Density and Drude plasma energy of crystals of two elements

Listed below are the density and Drude plasma energy of 6 crystals of two elements, as calculated with optB88-vdW in SIESTA 5.4.2. The mean atomic mass is not a result of the calculations. It follows directly from the chemical formula.

| crystal | density (g/cm³) | mean atomic mass (u) | Drude plasma energy (eV) |
|---|---|---|---|
| RbNa (CsCl type) | 1.62 | 54.23 | 3.3 |
| AlCo (CsCl type) | 6.08 | 42.96 | 4.0 |
| AlRh (CsCl type) | 7.84 | 64.95 | 4.9 |
| AgPd (WC type) | 10.80 | 107.15 | 6.2 |
| AlIr (CsCl type) | 13.08 | 109.60 | 4.5 |
| Ag2Pt (CdI2 type) | 13.48 | 136.94 | 6.8 |

Crystals with a higher density mostly have a higher Drude plasma energy as well, though the rule does not hold for every pair. One exception is AlIr: its density is higher than that of AlRh (13.08 g/cm³ against 7.84 g/cm³), yet its Drude plasma energy is lower, at 4.5 eV against 4.9 eV.